**Debye temperature, elastic constant C33 and band gap of crystals that contain oxygen**

This table summarizes calculated values of Debye temperature, elastic constant C33 and band gap for 10 crystals that contain oxygen. Each value comes from WC, as implemented in SIESTA.

```json
[
  {"crystal": "SrSb2O6 (P-31m)", "elastic Debye temperature (K)": 391.71, "C33 (GPa)": 103.33, "band gap (eV)": 2.49},
  {"crystal": "NiO (R-3m)", "elastic Debye temperature (K)": 529.01, "C33 (GPa)": 252.48, "band gap (eV)": 0.81},
  {"crystal": "ScAlO3 (R-3)", "elastic Debye temperature (K)": 774.61, "C33 (GPa)": 320.70, "band gap (eV)": 4.50},
  {"crystal": "ZrO2 (P4_2/nmc)", "elastic Debye temperature (K)": 557.40, "C33 (GPa)": 337.51, "band gap (eV)": 3.91},
  {"crystal": "Ba2ZrPbO6 (P4/mmm)", "elastic Debye temperature (K)": 450.43, "C33 (GPa)": 278.30, "band gap (eV)": 1.07},
  {"crystal": "SnO2 (P4_2/mnm)", "elastic Debye temperature (K)": 492.99, "C33 (GPa)": 388.87, "band gap (eV)": 0.45},
  {"crystal": "SnO2 (rutile)", "elastic Debye temperature (K)": 484.63, "C33 (GPa)": 375.66, "band gap (eV)": 0.30},
  {"crystal": "HfGeO4 (I-4m2)", "elastic Debye temperature (K)": 401.01, "C33 (GPa)": 234.47, "band gap (eV)": 2.65},
  {"crystal": "ZnO (P4_2/mnm)", "elastic Debye temperature (K)": 371.19, "C33 (GPa)": 237.60, "band gap (eV)": 0.94},
  {"crystal": "BaO (NiAs type)", "elastic Debye temperature (K)": 281.26, "C33 (GPa)": 179.41, "band gap (eV)": 2.32}
]
```

At one end of the range stands SnO2 (P4_2/mnm), with an elastic constant C33 of 388.87 GPa, and at the other SrSb2O6, with 103.33 GPa. In most cases, a crystal with a higher Debye temperature than another also has a higher elastic constant C33. An example of an exception is provided by ScAlO3 and SnO2 (P4_2/mnm). The Debye temperature is higher for ScAlO3 (774.61 K) than for SnO2 (P4_2/mnm) (492.99 K), but the elastic constant C33 is lower for ScAlO3, at 320.70 GPa against 388.87 GPa.